We start with 15 iodine-doped crystals. Their change in volume per atom and distance to the site's neighbours were calculated with r2SCAN+rVV10 in VASP 6.6.1, and the table shows the results.

```
crystal	crystal structure	defect	change in volume (%)	mean distance to neighbours (Å)
TaWSe2S2	P3m1	I-doped, cell of 24 atoms	0.1	2.76
Sc4GeTe7	P-3m1	I-doped, cell of 36 atoms	0.4	3.18
Ge4SnTe4S	R3m	I-doped, cell of 30 atoms	0.7	3.03
NbW3Se8	P-6m2	I-doped, cell of 36 atoms	0.8	2.81
W4TeSe7	P3m1	I-doped, cell of 36 atoms	1.0	2.82
Mo4Te5Se3	Pm	I-doped, cell of 24 atoms	1.1	2.77
SnSb2Te4	R-3m	I-doped, cell of 28 atoms	1.2	3.22
RuBr3	P6_3/mcm	I-doped, cell of 24 atoms	1.6	2.63
IrRuBr6	P-31m	I-doped, cell of 24 atoms	1.7	2.64
PbSe	rock salt	I-doped, cell of 32 atoms	1.7	3.26
GeS	Pnma	I-doped, cell of 32 atoms	2.2	2.95
GeSb2Te3Se	Pm	I-doped, cell of 28 atoms	2.5	3.04
Pd2Te2SeS	Pm	I-doped, cell of 24 atoms	3.2	2.76
ZrHfS4	P-3m1	I-doped, cell of 24 atoms	3.4	2.96
TaS2	R-3m	I-doped, cell of 24 atoms	4.6	2.90
```

Of all the crystals in the table, I-doped TaS2 has the largest change in volume per atom, at 4.6 %, and I-doped TaWSe2S2 the smallest change in volume per atom, at 0.1 %. In this table the change in volume per atom and the distance to the site's neighbours show no clear relation to each other.